## Calculated density of states near the Fermi level, mean nearest-neighbour distance, formation energy and density of crystals that contain indium

The density of states near the Fermi level, mean nearest-neighbour distance, formation energy and density of 10 crystals that contain indium were calculated with rMS-RPBEl in VASP 6.6.1 and are listed below.

<table>
<tr><th>crystal</th><th>DOS within 0.2 eV of the Fermi level (states/eV per atom)</th><th>mean nearest-neighbour distance (Å)</th><th>formation energy (eV/atom)</th><th>density (g/cm³)</th></tr>
<tr><td>InNi3N (Pm-3m)</td><td>0.4</td><td>2.09</td><td>−0.0176</td><td>8.9</td></tr>
<tr><td>In4NiPd (P4/mmm)</td><td>0.4</td><td>2.70</td><td>−0.2821</td><td>8.3</td></tr>
<tr><td>In2Cu (I4/mcm)</td><td>0.4</td><td>2.77</td><td>−0.0228</td><td>8.3</td></tr>
<tr><td>In4NiAg (P4/mmm)</td><td>0.4</td><td>2.72</td><td>−0.0967</td><td>8.0</td></tr>
<tr><td>In4NiCu (P4/mmm)</td><td>0.4</td><td>2.68</td><td>−0.0975</td><td>8.0</td></tr>
<tr><td>Ga3InBBi5 (R3m)</td><td>0.2</td><td>2.68</td><td>0.2646</td><td>7.3</td></tr>
<tr><td>InSn3 (I-42d)</td><td>0.4</td><td>3.03</td><td>0.0097</td><td>7.2</td></tr>
<tr><td>Y3InN (Pm-3m)</td><td>0.4</td><td>2.61</td><td>−1.0227</td><td>5.8</td></tr>
<tr><td>Ga3InBSb5 (R3m)</td><td>0.1</td><td>2.58</td><td>0.0878</td><td>5.5</td></tr>
<tr><td>Sc3InN (Pm-3m)</td><td>0.5</td><td>2.43</td><td>−1.0925</td><td>4.8</td></tr>
</table>

Crystals with a higher formation energy mostly have a lower density of states near the Fermi level. An exception: the formation energy of Ga3InBBi5 is higher than that of Ga3InBSb5 (0.2646 eV/atom against 0.0878 eV/atom), but its density of states near the Fermi level is higher (0.2 states/eV per atom against 0.1 states/eV per atom). For the 3 crystals that contain nitrogen, the formation energy averages −0.7109 eV/atom. For the remaining crystals it averages −0.0196 eV/atom.